Below are r2SCAN values of work function and density of states near the Fermi level for 15 films that contain nickel, obtained with VASP 6.6.1. Structures were relaxed beforehand with PBEsol.

```
crystal           crystal structure                     film  work function (eV)  DOS within 0.2 eV of the Fermi level (states/eV per atom)
Ni2Pd2Si3Sn(010)                  –  11 Å, Sn at the surface               4.561                                                      0.360
Ni2P(10-10)                   P-62m                   15.1 Å               5.016                                                      0.543
FeCoNi(100)                    I4mm                    6.1 Å               4.288                                                      0.774
NiPdSi2(010)                 Pmn2_1                   10.7 Å               4.772                                                      0.305
Ni2SiGe(010)                 P2_1/m                    8.5 Å               4.802                                                      0.384
Al2NiPt(100)                 Pmn2_1                    6.2 Å               4.782                                                      0.361
Ce2NiSi3(11-20)               P-6m2                    6.0 Å               3.682                                                      1.277
NiPt(11-20)                 WC type                    8.0 Å               4.882                                                      0.856
Al2CoNi(010)                 Pmc2_1                    9.8 Å               4.286                                                      0.490
NiRuGe2(110)                 P4/mmm                    6.4 Å               4.628                                                      0.567
NiCu6(001)                     C2/m                    7.5 Å               4.543                                                      0.407
Fe3Ni(111)               Cu3Au type                    8.0 Å               5.080                                                      0.956
CoNi(110)                    P4/mmm                    6.9 Å               4.614                                                      0.922
CoNiO2(11-20)                  R-3m                    7.0 Å               4.538                                                      0.478
CaNi2P2(100)                 I4/mmm                    3.9 Å               3.676                                                      0.261
```

Among these crystals, Ce2NiSi3(11-20) shows the highest density of states near the Fermi level and CaNi2P2(100) the lowest, with 1.277 states/eV per atom and 0.261 states/eV per atom. Across the table, the density of states near the Fermi level gives little indication of the work function.